### Table of mean nearest-neighbour distance and elastic constant C11 for crystals that contain arsenic

Below are 15 crystals that contain arsenic. For each, the table gives mean nearest-neighbour distance and elastic constant C11 as calculated with PET-OMat-S in UPET.

| crystal | structure | mean nearest-neighbour distance (Å) | C11 (GPa) |
|---|---|---|---|
| AlBAsN | R3m | 1.8038 | 311.13 |
| Co2NiPdAs2 | P-62m | 2.3832 | 179.33 |
| TiNi4As2 | P4_2/mnm | 2.3865 | 204.79 |
| NiAs2 | Pa-3 | 2.4036 | 214.05 |
| AlAs | wurtzite | 2.4801 | 126.25 |
| CuAuAs | P4/nmm | 2.5077 | 109.90 |
| Al2GaIn2As5 | R3m | 2.5177 | 103.28 |
| NiAs2 | fluorite | 2.5478 | 180.78 |
| V2Al3As3 | R32 | 2.5731 | 127.47 |
| ScVAs2 | R-3m | 2.5905 | 141.72 |
| Na2CoNiAs2 | P-4m2 | 2.5905 | 88.05 |
| Zn2SnAsP | P4mm | 2.5933 | 78.67 |
| Al5Sb4As | R3m | 2.6294 | 94.52 |
| Mg4ZnCdAs4 | P-4m2 | 2.6670 | 106.94 |
| In2CdSnAs4 | I-42m | 2.6708 | 65.34 |

The mean nearest-neighbour distance mostly runs against the elastic constant C11. A higher elastic constant C11 tends to mean a smaller mean nearest-neighbour distance. Compare ScVAs2 with Al2GaIn2As5. ScVAs2 has the higher elastic constant C11 (141.72 GPa against 103.28 GPa), but its mean nearest-neighbour distance is larger (2.5905 Å against 2.5177 Å). The elastic constant C11 of AlBAsN is 311.13 GPa, the highest here. The elastic constant C11 of In2CdSnAs4 is 65.34 GPa, the lowest here.